### Results for crystals that contain antimony: band gaps

For 10 crystals that contain antimony, the band gaps were calculated with PBEsol+D3(BJ) using GPAW and are given below. Prior relaxation of the structures used r2SCAN+D3(BJ). Mean atomic masses follow from the composition and are not outputs of the calculations.

| crystal | structure | mean atomic mass (u) | band gap (eV) |
|---|---|---|---|
| Hg3BiSbS2Cl8 | Cm | 85.3 | 2.8 |
| Bi5SbTe5Se4 | P3m1 | 141.4 | 0.3 |
| SbAsO4 | P2_1/m | 43.4 | 3.3 |
| Bi3SbTe5S | Cm | 141.9 | 0.2 |
| Sb2Se3 | Pnma | 96.1 | 0.8 |
| SbI3Cl8 | P-1 | 65.5 | 1.1 |
| AlB4Sb2N3 | Cm | 35.6 | 0.0 |
| Hg3Sb2S2Cl8 | C2/m | 79.5 | 2.7 |
| SbAsS2I2 | Pmc2_1 | 85.8 | 1.4 |
| InB2SbN2 | P3m1 | 47.7 | 0.0 |

Knowing the mean atomic mass of a crystal in this table says little about its band gap.

The band gaps given here, computed with PBEsol+D3(BJ), are expected to lie below measured values. These results say nothing about the synthesis of the crystals, and several of them exist only as computed structures.